# Mean nearest-neighbour distance and minimum direct gap for a set of crystals of space group R3

Below are the mean nearest-neighbour distance and minimum direct gap of 12 crystals of space group R3. The values are results of WC calculations carried out with SIESTA.

```
crystal      mean nearest-neighbour distance (Å)  minimum direct gap (eV)
ScAlGa2O6                                  1.932                     3.95
ScAlGaInO6                                 1.971                     2.89
TiZn2PbO6                                  1.973                     1.27
Li2ZnCdF6                                  1.988                     4.03
ScAlIn2O6                                  1.995                     2.77
HfTiCd2O6                                  2.027                     2.37
ZrHfCd2O6                                  2.106                     2.59
HfCd2SnO6                                  2.110                     1.75
Al3GaS6                                    2.389                     2.10
ScAlGaInS6                                 2.447                     1.57
ScAlGaInSe6                                2.589                     0.85
ScGa2InSe6                                 2.595                     0.53
```

A larger mean nearest-neighbour distance usually goes together with a smaller minimum direct gap in this table. The trend is broken by ZrHfCd2O6 and TiZn2PbO6. With 2.106 Å, ZrHfCd2O6 has a larger mean nearest-neighbour distance than TiZn2PbO6 with 1.973 Å, but the minimum direct gap of ZrHfCd2O6 (2.59 eV) is larger than that of TiZn2PbO6 (1.27 eV). The same kind of exception occurs for Li2ZnCdF6 and ScAlGaInO6. Although Li2ZnCdF6 has the larger mean nearest-neighbour distance of the two (1.988 Å against 1.971 Å), its minimum direct gap is larger: 4.03 eV against 2.89 eV. ScGa2InSe6 has the largest mean nearest-neighbour distance (2.595 Å) and ScAlGa2O6 the smallest (1.932 Å).